**Computed maximum shift of a host atom and density of states near the Fermi level across point defects in crystals that contain phosphorus**

This table contains 10 point defects in crystals that contain phosphorus and their maximum shift of a host atom and density of states near the Fermi level, each calculated with PBEsol in the unnamed plane-wave code.

```
crystal      crystal structure                                                                 defect  max. shift of a host atom (Å)  DOS within 0.4 eV of the Fermi level (states/eV per atom)
NaMnP                   P4/nmm                                      Li interstitial, cell of 25 atoms                            1.6                                                       0.58
AlP                  NiAs type                                       P interstitial, cell of 49 atoms                            1.5                                                       0.14
AlB2AsP2                    Cm  Al vacancy, +3% biaxial strain in the (10-10) plane, cell of 23 atoms                            0.5                                                       0.16
Sc7P3                   P6_3mc                             Sc vacancy (site 1 of 3), cell of 39 atoms                            0.3                                                       1.03
GaInP2                    R-3m                                            P vacancy, cell of 27 atoms                            0.2                                                       0.34
Al3InSbAs2P               Amm2                                     Sb-on-P antisite, cell of 32 atoms                            0.2                                                       0.37
InBP2                      R3m                                     P-on-In antisite, cell of 28 atoms                            0.2                                                       0.07
Ba3Zn2Au2P4              P-3m1                    Ba vacancy (next to 6 Au and 6 P), cell of 32 atoms                            0.1                                                       0.14
Fe3P                       I-4                                     Fe-on-P antisite, cell of 32 atoms                            0.1                                                       1.04
TaAsP                     C2/m                                     P-on-As antisite, cell of 36 atoms                            0.0                                                       0.14
```

Of the crystals listed, the Fe-on-P antisite in Fe3P has the highest density of states near the Fermi level (1.04 states/eV per atom) and the P-on-In antisite in InBP2 the lowest density of states near the Fermi level (0.07 states/eV per atom). The density of states near the Fermi level and the maximum shift of a host atom show no clear relation in this table.